The density of states near the Fermi level and substitution energy of tin-doped crystals

The table below holds the density of states near the Fermi level and substitution energy of 14 tin-doped crystals. All values were calculated with PBEsol in Quantum ESPRESSO 7.5.

```
crystal    crystal structure                      defect  DOS within 0.4 eV of the Fermi level (states/eV per atom)  substitution energy (eV)
AlGaSbP                  R3m  Sn-doped, cell of 28 atoms                                                      0.130                     1.038
TaW3Si8                 Cmmm  Sn-doped, cell of 36 atoms                                                      0.239                     2.084
Hf3InN4                Pm-3m  Sn-doped, cell of 32 atoms                                                      0.282                     0.913
Hf2TaNbN4              P-6m2  Sn-doped, cell of 32 atoms                                                      0.334                     5.348
Li6Tl5Cd                P3m1  Sn-doped, cell of 36 atoms                                                      0.335                    -0.294
Al2Cu                   Immm  Sn-doped, cell of 27 atoms                                                      0.344                     0.878
Ti3CN2                 P-3m1  Sn-doped, cell of 24 atoms                                                      0.362                     6.563
ZrTi2N3               I4/mmm  Sn-doped, cell of 30 atoms                                                      0.375                     6.184
Al4CuRu                 R-3m  Sn-doped, cell of 24 atoms                                                      0.387                     0.400
Ti4Al2CN               P-3m1  Sn-doped, cell of 32 atoms                                                      0.422                    -0.273
IrO2                P4_2/mnm  Sn-doped, cell of 24 atoms                                                      0.450                    -1.899
InCo3BiS2               R-3m  Sn-doped, cell of 28 atoms                                                      0.567                    -0.813
RuO2                P4_2/mnm  Sn-doped, cell of 24 atoms                                                      0.627                    -0.994
Zr5Pb3              P6_3/mcm  Sn-doped, cell of 32 atoms                                                      0.706                    -0.822
```

The substitution energy ranges from -1.899 eV for Sn-doped IrO2 to 6.563 eV for Sn-doped Ti3CN2. On the whole, the density of states near the Fermi level falls as the substitution energy rises, though not in every case.

A counterexample is Sn-doped Ti3CN2, whose substitution energy of 6.563 eV is higher than the 1.038 eV of Sn-doped AlGaSbP, while its density of states near the Fermi level, 0.362 states/eV per atom, is higher than the 0.130 states/eV per atom found for Sn-doped AlGaSbP. Sn-doped ZrTi2N3 and Sn-doped Hf3InN4 form another exception. Although the substitution energy of Sn-doped ZrTi2N3 is higher (6.184 eV against 0.913 eV), its density of states near the Fermi level is higher (0.375 states/eV per atom against 0.282 states/eV per atom).

The defects carry no charge, and their energies assume exchange of atoms with the pure elements.